**Mean nearest-neighbour distance, formation energy and net spin moment per atom of crystals of space group P-6m2**

The table lists mean nearest-neighbour distance, formation energy and net spin moment per atom for 15 crystals of space group P-6m2, all calculated with PBE in Quantum ESPRESSO.

| crystal | mean nearest-neighbour distance (Å) | formation energy (eV/atom) | net moment per atom (μB) |
|---|---|---|---|
| BaSrV2O6 | 2.126 | -2.6108 | 0.1 |
| BaCaV2O6 | 2.117 | -2.5409 | 0.0 |
| LiFe6P4 | 2.279 | -0.5304 | 0.6 |
| Co7Si4 | 2.290 | -0.3552 | 0.2 |
| Mn2CdTe3 | 2.926 | -0.1748 | 0.0 |
| NiCuPt2 | 2.658 | -0.0605 | 0.3 |
| Co4GeAs | 2.371 | -0.0094 | 0.2 |
| Fe2CoNi | 2.504 | 0.0504 | 1.8 |
| Ni2CuPt | 2.557 | 0.0511 | 0.3 |
| Co3Cu | 2.467 | 0.0740 | 1.2 |
| Fe3Cu3Sn2 | 2.581 | 0.0930 | 0.9 |
| GaInCo2Cu2 | 2.451 | 0.1197 | 0.4 |
| Co2NiRu | 2.511 | 0.1414 | 0.9 |
| Mn2CdSb | 2.757 | 0.3140 | 1.8 |
| Co2CuAg | 2.565 | 0.3464 | 0.9 |

The formation energy hardly separates Fe2CoNi (0.0504 eV/atom) from Ni2CuPt (0.0511 eV/atom). Their net spin moment per atom, however, does: 1.8 μB for Fe2CoNi and 0.3 μB for Ni2CuPt. On the whole, the crystals with a higher formation energy are also those with a larger net spin moment per atom, with some exceptions. Co4GeAs runs against this: its formation energy is higher than that of LiFe6P4 (-0.0094 eV/atom against -0.5304 eV/atom), yet its net spin moment per atom, 0.2 μB, is smaller than the 0.6 μB of LiFe6P4. In GaInCo2Cu2 versus Fe2CoNi the tendency breaks down too. Although GaInCo2Cu2 has the higher formation energy, at 0.1197 eV/atom against 0.0504 eV/atom, the net spin moment per atom of GaInCo2Cu2 (0.4 μB) is smaller than that of Fe2CoNi (1.8 μB).